Here we look at 17 crystals of space group Pmm2. Their Fermi velocity and density of states near the Fermi level, given in the table, come from calculations with PBEsol carried out in SIESTA 5.4.2. The calculations were done on structures relaxed beforehand with a separate method, PBE. The mean atomic mass in the table is not a result of the calculations but follows directly from the formula.

| crystal | mean atomic mass (u) | mean Fermi velocity (×10⁵ m/s) | DOS within 0.2 eV of the Fermi level (states/eV per atom) |
|---|---|---|---|
| ScZr2V | 69.59 | 2.19 | 1.221 |
| Si2SnC | 46.72 | 8.56 | 0.256 |
| CoCuAuPt | 128.63 | 2.79 | 0.922 |
| MnCuAuPt | 127.63 | 7.60 | 0.266 |
| ScHf2V | 113.22 | 2.21 | 1.128 |
| ZrTaC2 | 74.05 | 3.15 | 0.681 |
| NiCuAuPt | 128.57 | 2.51 | 1.091 |
| NiPdSiGe | 66.46 | 6.10 | 0.318 |
| ScTi2V | 47.91 | 1.98 | 1.265 |
| Ni2SiGe | 54.53 | 5.72 | 0.323 |
| CuAuPtRu | 139.17 | 2.36 | 1.109 |
| LuTiNbAl | 85.68 | 2.39 | 1.172 |
| LuHfNbAl | 118.34 | 2.55 | 1.288 |
| FeCuAuPt | 127.86 | 3.73 | 0.709 |
| ScTa2V | 114.45 | 3.02 | 1.129 |
| CoNiSi2 | 43.45 | 3.73 | 0.394 |
| Co2NiCu | 60.03 | 2.52 | 1.093 |

The Fermi velocity ranges from 1.98 ×10⁵ m/s for ScTi2V up to 8.56 ×10⁵ m/s for Si2SnC. The density of states near the Fermi level and the Fermi velocity tend to move in opposite directions: where the density of states near the Fermi level is higher, the Fermi velocity is usually lower. LuHfNbAl and ScHf2V go against this tendency. LuHfNbAl has the higher density of states near the Fermi level (1.288 states/eV per atom against 1.128 states/eV per atom), yet its Fermi velocity is higher: 2.55 ×10⁵ m/s against 2.21 ×10⁵ m/s. We find another departure from the pattern in ScTa2V and NiCuAuPt. With 1.129 states/eV per atom, the density of states near the Fermi level of ScTa2V is higher than the 1.091 states/eV per atom of NiCuAuPt, and yet the Fermi velocity of ScTa2V, 3.02 ×10⁵ m/s, is higher than that of NiCuAuPt, 2.51 ×10⁵ m/s. Along ScTi2V 1.98 ×10⁵ m/s, ScZr2V 2.19 ×10⁵ m/s, ScHf2V 2.21 ×10⁵ m/s, where only one element is exchanged for its heavier neighbour in the same group, the Fermi velocity goes up each time. Averaging the Fermi velocity over the 4 crystals that contain silicon gives 6.03 ×10⁵ m/s, compared with 3.00 ×10⁵ m/s for the rest.